The table below lists the change in volume per atom and maximum gap near the Fermi level of 7 indium-doped crystals. All values were calculated with r2SCAN in the unnamed plane-wave code.

```
crystal   crystal structure                                                               defect  change in volume (%)  max. gap near the Fermi level (eV)
Mg5ZnSe6             P4/mmm                                           In-doped, cell of 48 atoms                  1.30                                0.52
ZrPdSn         half-Heusler                                           In-doped, cell of 24 atoms                  0.24                                0.55
SiGe            zinc blende                                           In-doped, cell of 54 atoms                  1.11                                0.62
BaCaW2O8                I-4                                           In-doped, cell of 48 atoms                  0.24                                2.09
MgZnO2                 Cmmm  In-doped, +1.6% biaxial strain in the (001) plane, cell of 32 atoms                  1.65                                2.11
Mg2ZnO3               P-3m1                                           In-doped, cell of 24 atoms                  5.83                                2.88
Si2N2O               Cmc2_1                                           In-doped, cell of 40 atoms                  3.03                                4.85
```

In this table, a larger change in volume per atom mostly goes along with a larger maximum gap near the Fermi level. In-doped BaCaW2O8 and In-doped Mg5ZnSe6 are one counterexample. The change in volume per atom of In-doped Mg5ZnSe6 (1.30 %) is larger than that of In-doped BaCaW2O8 (0.24 %), but the maximum gap near the Fermi level of In-doped Mg5ZnSe6 (0.52 eV) is smaller than that of In-doped BaCaW2O8 (2.09 eV). If only the 4 crystals that contain oxygen are considered, the mean change in volume per atom is 2.69 %. The remaining crystals give a mean of 0.88 %.